# Crystals that contain vanadium: Poisson's ratio, elastic constant C12 and density

For 8 crystals that contain vanadium, we calculated the Poisson's ratio, elastic constant C12 and density with MACE-MPA-0, running MACE. Here is what came out.

\begin{tabular}{lrrrr}
\hline
crystal & structure & Poisson's ratio & C12 (GPa) & density (g/cm³) \\
\hline
V3Ge2Sn2C3 & P3m1 & 0.395 & 76.61 & 5.76 \\
VRuN2 & P-6m2 & 0.349 & 271.21 & 8.13 \\
VCuSO2 & P4/mmm & 0.299 & 44.31 & 4.24 \\
Ba2LaVCu2O8 & P4/mmm & 0.273 & 106.15 & 6.35 \\
ZrNb2VN4 & P3m1 & 0.274 & 160.64 & 7.46 \\
VSiO4 & I4\_1md & 0.278 & 71.59 & 4.33 \\
V2W & cubic Laves & 0.301 & 158.69 & 11.02 \\
Zr3HfV2N6 & P-3m1 & 0.293 & 115.11 & 7.83 \\
\hline
\end{tabular}

Of the crystals in the table, V2W has the highest density, at 11.02 g/cm³, and VCuSO2 the lowest, at 4.24 g/cm³. As a rough rule here, the higher the elastic constant C12, the higher the density. VRuN2 and V2W go against this. The elastic constant C12 of VRuN2 is higher (271.21 GPa versus 158.69 GPa), but its density, 8.13 g/cm³, is lower than the 11.02 g/cm³ of V2W.